Calculated here with rVV10 in VASP 6.6.1: band gaps of 10 crystals of space group I4/mmm, one row per crystal. Before these calculations, all crystal structures had been relaxed with PBEsol. The column for mean atomic mass is fixed by each formula and was not calculated.

```
crystal,mean atomic mass (u),band gap (eV)
K2HgCl2F2,55,1.72
In2Pb3O5F2,81,1.86
K2ZnCl2F2,36,3.66
Ba2HfO4,74,3.31
K2CdCl2F2,43,3.34
Tl2Pb3O5F2,96,0.24
SrMnBi2,140,0.00
Co4Pt5,135,0.00
Sn4PbSe5,108,0.00
Ir2RuSi6,73,0.00
```

Set side by side, band gap and mean atomic mass mostly run against each other, a larger band gap going with a lower mean atomic mass. An exception is Tl2Pb3O5F2 against Ir2RuSi6. Its band gap is larger (0.24 eV against 0.00 eV), yet its mean atomic mass is higher (96 u against 73 u). Replacing one element by the next one down its group lowers the band gap every time: K2ZnCl2F2 3.66 eV, K2CdCl2F2 3.34 eV, K2HgCl2F2 1.72 eV.